Table of density and volume per atom for crystals of space group Pmm2 that contain silicon

The calculations used PBEsol as implemented in GPAW. They were carried out for 9 crystals of space group Pmm2 that contain silicon. The table gives the resulting density and volume per atom. The mean atomic mass was taken from the formula. The calculations do not affect it.

```json
[
  {"crystal": "GeSiC2", "density (g/cm³)": 4.455, "mean atomic mass (u)": 31.2, "volume per atom (Å³)": 11.624},
  {"crystal": "TiVSiGe", "density (g/cm³)": 5.784, "mean atomic mass (u)": 49.9, "volume per atom (Å³)": 14.320},
  {"crystal": "TiTaV2Si4", "density (g/cm³)": 6.532, "mean atomic mass (u)": 55.4, "volume per atom (Å³)": 14.079},
  {"crystal": "TiNbSiGe", "density (g/cm³)": 6.500, "mean atomic mass (u)": 60.4, "volume per atom (Å³)": 15.423},
  {"crystal": "Ti2TaMoSi4", "density (g/cm³)": 6.829, "mean atomic mass (u)": 60.6, "volume per atom (Å³)": 14.742},
  {"crystal": "HfSi3Ge3C", "density (g/cm³)": 5.257, "mean atomic mass (u)": 61.6, "volume per atom (Å³)": 19.452},
  {"crystal": "Si3Ge4Sn", "density (g/cm³)": 4.456, "mean atomic mass (u)": 61.7, "volume per atom (Å³)": 22.990},
  {"crystal": "Si2Ge3Sn3", "density (g/cm³)": 4.972, "mean atomic mass (u)": 78.8, "volume per atom (Å³)": 26.310},
  {"crystal": "TiTaSiGe", "density (g/cm³)": 8.861, "mean atomic mass (u)": 82.4, "volume per atom (Å³)": 15.439}
]
```

Sorted by volume per atom, the table starts with GeSiC2 at 11.624 Å³. It ends with Si2Ge3Sn3 at 26.310 Å³. In most pairs of crystals, the one with the higher mean atomic mass also has the larger volume per atom. TiTaSiGe and Si3Ge4Sn go against this tendency. TiTaSiGe has the higher mean atomic mass, 82.4 u against 61.7 u. Yet its volume per atom is smaller, 15.439 Å³ against 22.990 Å³. The series TiVSiGe 14.320 Å³, TiNbSiGe 15.423 Å³, TiTaSiGe 15.439 Å³ differs in one element only. That element moves down its group, and the volume per atom grows with each step. Ti2TaMoSi4 and Si3Ge4Sn have nearly the same mean atomic mass, 60.6 u and 61.7 u. Their volumes per atom differ clearly, 14.742 Å³ against 22.990 Å³.